Volume per atom and band gap computed for crystals of space group C2/m

This table contains calculated values of the volume per atom and band gap for 8 crystals of space group C2/m. The calculations were made with LAK in VASP. Mean atomic masses are taken from the chemical formula and are not results of the calculations.

<table>
<tr><th>crystal</th><th>volume per atom (Å³)</th><th>band gap (eV)</th><th>mean atomic mass (u)</th></tr>
<tr><td>SiGe2</td><td>22.8</td><td>1.032</td><td>57.78</td></tr>
<tr><td>Sc2GaN3</td><td>11.0</td><td>1.457</td><td>33.61</td></tr>
<tr><td>ZnSn2O3</td><td>17.1</td><td>1.589</td><td>58.47</td></tr>
<tr><td>ZnPb2O3</td><td>20.7</td><td>2.014</td><td>87.96</td></tr>
<tr><td>ZnGe2O3</td><td>14.1</td><td>2.388</td><td>43.11</td></tr>
<tr><td>Li5TaO5</td><td>9.9</td><td>4.460</td><td>26.88</td></tr>
<tr><td>Al5InN6</td><td>9.1</td><td>4.552</td><td>27.81</td></tr>
<tr><td>Sc2Si2O7</td><td>11.7</td><td>4.987</td><td>23.46</td></tr>
</table>

A tendency is seen for the volume per atom to be larger in crystals whose mean atomic mass is higher. This does not hold for Al5InN6 and Sc2Si2O7. The mean atomic mass of Al5InN6 is higher, 27.81 u against 23.46 u, while its volume per atom is smaller, 9.1 Å³ against 11.7 Å³. Despite almost equal values of mean atomic mass, 57.78 u for SiGe2 and 58.47 u for ZnSn2O3, the volume per atom is 22.8 Å³ for the one and 17.1 Å³ for the other.